Using PySCF 2.15.1, I obtained the minimum direct gaps of 16 crystals that contain caesium at the WC level. These calculated values are listed in the table. I took the crystal structures from earlier relaxations performed with PBE. The mean atomic mass is given for reference and comes from the chemical formula, not from any calculation.

<table>
<tr><th>crystal</th><th>mean atomic mass (u)</th><th>minimum direct gap (eV)</th></tr>
<tr><td>Cs2GeCl6 (Fm-3m)</td><td>61.24</td><td>2.148</td></tr>
<tr><td>CsGeCl3 (R3m)</td><td>62.38</td><td>1.989</td></tr>
<tr><td>CsSbSe2 (P2/c)</td><td>103.15</td><td>1.411</td></tr>
<tr><td>Cs2SnCl6 (Fm-3m)</td><td>66.36</td><td>2.583</td></tr>
<tr><td>CsGeBr3 (R3m)</td><td>89.05</td><td>1.486</td></tr>
<tr><td>Cs2HfCl6 (Fm-3m)</td><td>73.00</td><td>4.206</td></tr>
<tr><td>CsNaSe (P4/nmm)</td><td>78.29</td><td>1.974</td></tr>
<tr><td>CsKBr2 (R-3m)</td><td>82.95</td><td>4.086</td></tr>
<tr><td>Cs2Cd2I3Cl3 (P-4m2)</td><td>97.77</td><td>0.554</td></tr>
<tr><td>CsKSnCl6 (F-43m)</td><td>55.94</td><td>2.460</td></tr>
<tr><td>CsSnBr3 (cubic perovskite)</td><td>98.27</td><td>0.568</td></tr>
<tr><td>CsNaS (P4/nmm)</td><td>62.65</td><td>2.388</td></tr>
<tr><td>Cs2PbCl6 (Fm-3m)</td><td>76.19</td><td>1.444</td></tr>
<tr><td>Cs4TaBiCl12 (R-3m)</td><td>74.83</td><td>1.086</td></tr>
<tr><td>CsPbCl3 (cubic perovskite)</td><td>89.29</td><td>1.973</td></tr>
<tr><td>CsNaTe (P4/nmm)</td><td>94.50</td><td>1.925</td></tr>
</table>

- Of the crystals in the table, Cs2HfCl6 has the largest minimum direct gap, 4.206 eV, and Cs2Cd2I3Cl3 has the smallest, 0.554 eV.
- On the whole, the mean atomic mass falls as the minimum direct gap rises: where the minimum direct gap is larger, the mean atomic mass is mostly lower.
- The trend breaks down for CsKBr2 relative to CsGeCl3. Its minimum direct gap is larger, at 4.086 eV against 1.989 eV, but its mean atomic mass is higher, at 82.95 u against 62.38 u.
- The series Cs2GeCl6 2.148 eV, Cs2SnCl6 2.583 eV, Cs2PbCl6 1.444 eV differs only in one element, taken down a group, but the minimum direct gap shows no steady trend along it.